The table below lists the net spin moment per atom outside the frozen 4f shells and lattice parameter a of 9 crystals of space group P-6, calculated with PBE in VASP. Unlike the other columns, the mean atomic mass comes from the chemical formula, not from the calculations.

```json
[
  {"crystal": "Er2Ni12As7", "net moment per atom, without frozen 4f (μB)": 0.00, "a (Å)": 9.34, "mean atomic mass (u)": 74.44},
  {"crystal": "PrNdNi12As7", "net moment per atom, without frozen 4f (μB)": 0.00, "a (Å)": 9.39, "mean atomic mass (u)": 72.09},
  {"crystal": "Sm3In3CoPt2", "net moment per atom, without frozen 4f (μB)": 0.00, "a (Å)": 7.62, "mean atomic mass (u)": 138.29},
  {"crystal": "Pr7In6Ni5Ge3", "net moment per atom, without frozen 4f (μB)": 0.00, "a (Å)": 11.49, "mean atomic mass (u)": 104.13},
  {"crystal": "Tb2Fe9Ni3As7", "net moment per atom, without frozen 4f (μB)": 0.18, "a (Å)": 9.40, "mean atomic mass (u)": 72.43},
  {"crystal": "Nd2Co12P7", "net moment per atom, without frozen 4f (μB)": 0.25, "a (Å)": 9.08, "mean atomic mass (u)": 57.74},
  {"crystal": "Tb2Fe12P7", "net moment per atom, without frozen 4f (μB)": 0.04, "a (Å)": 8.96, "mean atomic mass (u)": 57.37},
  {"crystal": "Tm2Fe12P7", "net moment per atom, without frozen 4f (μB)": 0.03, "a (Å)": 8.92, "mean atomic mass (u)": 58.32},
  {"crystal": "Nd2Co12As3P4", "net moment per atom, without frozen 4f (μB)": 0.34, "a (Å)": 9.19, "mean atomic mass (u)": 64.02}
]
```

Averaged over the 3 crystals that contain neodymium, the net spin moment per atom outside the frozen 4f shells is 0.20 μB. The remaining crystals average 0.04 μB. Compare the net spin moment per atom outside the frozen 4f shells and mean atomic mass columns: a larger net spin moment per atom outside the frozen 4f shells tends to go with a lower mean atomic mass. Tb2Fe12P7 and Nd2Co12As3P4 break the rule: Nd2Co12As3P4 has a larger net spin moment per atom outside the frozen 4f shells (0.34 μB against 0.04 μB) and still a higher mean atomic mass (64.02 u against 57.37 u). Tb2Fe9Ni3As7 and Tm2Fe12P7 also break the trend. Of the two, Tb2Fe9Ni3As7 has the larger net spin moment per atom outside the frozen 4f shells, 0.18 μB compared with 0.03 μB, yet its mean atomic mass, 72.43 u, is higher than that of Tm2Fe12P7, 58.32 u.